For 18 point defects in crystals that contain silicon, the distance to the site's neighbours and density of states near the Fermi level were calculated with r2SCAN, using VASP. The results are given in the following table.

```
crystal     crystal structure                      defect  mean distance to neighbours (Å)  DOS within 0.4 eV of the Fermi level (states/eV per atom)
V5SiB2                 I4/mcm                     12.5% C                            1.880                                                        0.4
Si4GeC3                  Amm2                     16.7% B                            1.990                                                        0.1
SiC                        Cm  Ga-doped, cell of 30 atoms                            2.001                                                        0.1
Si4Ge2SnC3               P3m1                      25% Ga                            2.071                                                        0.1
Si3C                      R3m  Al-doped, cell of 28 atoms                            2.150                                                        0.1
Si5GeC4                 I-4m2                       25% P                            2.209                                                        0.1
Si7Sn                    P3m1   P-doped, cell of 32 atoms                            2.380                                                        0.1
HfTi3Si8                 Amm2  Ga-doped, cell of 36 atoms                            2.546                                                        0.2
RuSi                CsCl type  As-doped, cell of 32 atoms                            2.558                                                        0.2
Ta2Si                  I4/mcm  Mn-doped, cell of 24 atoms                            2.570                                                        0.6
Cr3Si                   Pm-3n  Cu-doped, cell of 32 atoms                            2.617                                                        0.7
Ti2PtIrSi4                 Pm                      25% Sc                            2.696                                                        0.4
LaIrSi3                  I4mm  As-doped, cell of 25 atoms                            2.704                                                        0.3
Pt2Si                   P-62m                    16.7% Ni                            2.722                                                        0.3
Ti2SiGe                  Pmma                      25% Sb                            2.742                                                        0.6
Zr2TiPdSi4                 Pm                    12.5% Ga                            2.758                                                        0.5
TiSiGe                     P2                      25% Sc                            2.942                                                        0.4
Sc5Si3               P6_3/mcm  Zr-doped, cell of 32 atoms                            3.235                                                        0.6
```

The distance to the site's neighbours and the density of states near the Fermi level tended to rise together: where the distance to the site's neighbours was larger, the density of states near the Fermi level was usually higher as well. This did not hold for P-doped Si7Sn and V5SiB2 with 12.5% C. The distance to the site's neighbours of P-doped Si7Sn, 2.380 Å, exceeded that of V5SiB2 with 12.5% C, 1.880 Å, but the density of states near the Fermi level of P-doped Si7Sn was lower, at 0.1 states/eV per atom against 0.4 states/eV per atom. A similar distance to the site's neighbours did not imply a similar density of states near the Fermi level: As-doped LaIrSi3 and Ti2SiGe with 25% Sb, with 2.704 Å and 2.742 Å, had a density of states near the Fermi level of 0.3 states/eV per atom and 0.6 states/eV per atom respectively.